# Calculated ionisation energy, surface energy and minimum direct gap for films that contain sulfur

Calculated ionisation energy, surface energy and minimum direct gap of 12 films that contain sulfur are collected in the table. All values were obtained with LDA in VASP.

```
crystal           crystal structure    film  ionisation energy (eV)  surface energy (J/m²)  minimum direct gap (eV)
Li2Bi2Se3S(100)                Imm2  11.2 Å                    5.03                    0.3                    0.718
SnSeS(110)                   I4_1md   7.9 Å                    5.95                    0.4                    0.653
Pb3TeSeS(11-20)                P3m1   8.6 Å                    4.88                    0.4                    1.002
NaAg2SbS4(100)                I-42m   9.1 Å                    5.53                    0.4                    1.220
Mg3ZnS4(110)                 P4/mmm   5.1 Å                    5.68                    0.5                    2.392
AlInS3(10-10)              P6_3/mmc  10.2 Å                    5.94                    0.5                    0.947
MgZn3CdS5(11-20)                R3m   3.8 Å                    6.28                    0.5                    2.510
Zn2GeS4(101)                  I-42m   9.3 Å                    6.37                    0.5                    2.520
MgSnTeS(11-20)                  R3m  14.2 Å                    4.74                    0.5                    1.109
HfSnS3(010)                    Pnma   3.7 Å                    6.39                    0.5                    1.950
Na2SO4(010)                    Fddd   7.1 Å                    6.69                    0.6                    4.421
ZnS(11-20)                      R3m   5.6 Å                    6.31                    0.7                    2.656
```

Where the surface energy is higher, the minimum direct gap is usually larger too. AlInS3(10-10) departs from this trend. Its surface energy is higher than that of NaAg2SbS4(100) (0.5 J/m² against 0.4 J/m²), yet its minimum direct gap is smaller (0.947 eV against 1.220 eV). Values of the minimum direct gap lie between 0.653 eV, for SnSeS(110), and 4.421 eV, for Na2SO4(010). For the 3 crystals that contain selenium, the mean minimum direct gap is 0.791 eV. The remaining crystals average 2.192 eV.